**Notes on Debye temperature, longitudinal speed of sound and bulk modulus of crystals that contain oxygen**

I used VASP 6.6.1 with PBEsol to calculate the Debye temperature, longitudinal speed of sound and bulk modulus of the 16 crystals that contain oxygen in this table.

```
crystal            elastic Debye temperature (K)  longitudinal speed of sound (km/s)  bulk modulus (GPa)
SiGe2SnO8 (Cmmm)                             723                                 8.2              229.38
KLiTa2O6 (Fm-3m)                             603                                 7.4              206.84
Ni4SiGeO8 (F-43m)                            595                                 7.5              213.15
TiO2 (I4_1/amd)                              572                                 8.3              190.40
Y2Si2O7 (C2/m)                               545                                 7.5              144.77
CaZnO2 (C2/m)                                520                                 6.5              125.56
YGaO3 (R3c)                                  498                                 6.2              145.90
Na2ZnSnO4 (C2/m)                             491                                 5.9              108.90
Sr2MnO3 (Immm)                               474                                 5.9              100.42
TaPbNO2 (P4/mmm)                             452                                 5.8              214.85
NaHO (P2_1/m)                                404                                 4.9               30.35
SrPd2O6 (P-31m)                              350                                 5.1               96.38
LaY2Cu3O6 (C2/m)                             330                                 5.6              121.17
Zn2SeO (P-4m2)                               302                                 4.8               92.54
BaCa3Sb2O (I4mm)                             265                                 4.2               41.62
Cs3AgO (P6_3/mmc)                             92                                 1.7                7.92
```

Of all entries, TiO2 comes out with the highest longitudinal speed of sound (8.3 km/s). The lowest longitudinal speed of sound is that of Cs3AgO, at 1.7 km/s. As a rule in this table, a higher Debye temperature goes together with a higher longitudinal speed of sound.

One pair that does not fit is KLiTa2O6 (Debye temperature 603 K, longitudinal speed of sound 7.4 km/s) and TiO2 (Debye temperature 572 K, longitudinal speed of sound 8.3 km/s). The Debye temperature of KLiTa2O6 is higher, and still its longitudinal speed of sound is lower. Averaged over the 3 crystals that contain silicon, the longitudinal speed of sound is 7.7 km/s. For the rest it is 5.6 km/s.